Below you will find 15 films with (010) faces that contain antimony with their ionisation energy, minimum direct gap and electron affinity, all of them computed with HSE06@PBE in GPAW. These values were computed on structures that had already been relaxed with PBE.

```
crystal               crystal structure                     film  ionisation energy (eV)  minimum direct gap (eV)  electron affinity (eV)
Al2GaSbAs2(010)                       –  12 Å, Sb at the surface                   4.927                     1.55                   3.765
LiSbSe2(010)                     P2_1/m                    8.6 Å                   5.388                     0.96                   4.428
Al2SbP(010)                          Cm                    8.3 Å                   5.585                     1.87                   3.945
GaAlSb2(010)                         Cm                    6.6 Å                   5.044                     0.88                   4.465
Al3Ga2Sb5(010)                       Cm                    4.4 Å                   5.344                     1.93                   3.572
AlGa2SbAs2(010)                      Cm                    4.2 Å                   5.577                     2.22                   3.419
Al2GaSb3(010)                      Imm2                   13.2 Å                   5.005                     1.58                   3.913
AlGa2SbPN(010)                        –   7 Å, Sb at the surface                   5.556                     2.17                   3.388
BiSb3Te5Se(010)                      Cm                    4.3 Å                   5.442                     2.13                   3.308
ZnSb(010)                          Pbca                   11.7 Å                   4.725                     1.11                   3.924
AlGa2Sb2As(010)                       –   9 Å, As at the surface                   4.969                     1.36                   3.659
Al4SbAsP2(010)                       Cm                   10.1 Å                   5.601                     1.54                   4.278
Al5Ga5In5Sb6As9(010)                  –  10 Å, Sb at the surface                   4.696                     1.05                   3.831
Bi2Sb2Te3Se3(010)                    Cm                    4.2 Å                   5.630                     2.38                   3.252
SrLiSbS3(010)                    P2_1/c                   12.4 Å                   5.557                     2.03                   3.578
```

As a rule, a larger electron affinity goes with a smaller minimum direct gap in this table, with some exceptions. Compare Al2SbP(010) and AlGa2Sb2As(010): the electron affinity is larger for Al2SbP(010) (3.945 eV, against 3.659 eV), but the minimum direct gap is larger (1.87 eV, against 1.36 eV). Of all the crystals here, Bi2Sb2Te3Se3(010) has the largest minimum direct gap (2.38 eV), while GaAlSb2(010) has the smallest (0.88 eV).